## A table of crystals that contain vanadium and their volume per atom and net spin moment per atom

Below you will find 9 crystals that contain vanadium, each with its volume per atom and net spin moment per atom. These numbers were calculated, not measured: the method is PBE+U, and the program is VASP 6.6.1.

```
crystal      structure  volume per atom (Å³)  net moment per atom (μB)
CsVTlF6           Imma                  20.6                     0.111
Ba2VO4          P2_1/c                  18.0                     0.143
VHgSbO4         P4_322                  16.8                     0.000
SrVFeO4             Cm                  15.1                     0.000
K3VSi2O7          Cmcm                  14.3                     0.154
Rb2VWO6         P4/mmm                  13.1                     0.000
BaScV2O6           P-1                  12.3                     0.300
VCoTeO6         P4_2nm                  11.0                     0.444
Li4V3Cr5O16         Cm                  10.2                     0.607
```

The net spin moment per atom and the volume per atom tend to move in opposite directions: where the net spin moment per atom is larger, the volume per atom is mostly smaller. Ba2VO4 and Rb2VWO6 go against this. With 0.143 μB, Ba2VO4 has the larger net spin moment per atom (for Rb2VWO6 it is 0.000 μB), but the volume per atom of Ba2VO4, 18.0 Å³, is larger than that of Rb2VWO6, 13.1 Å³.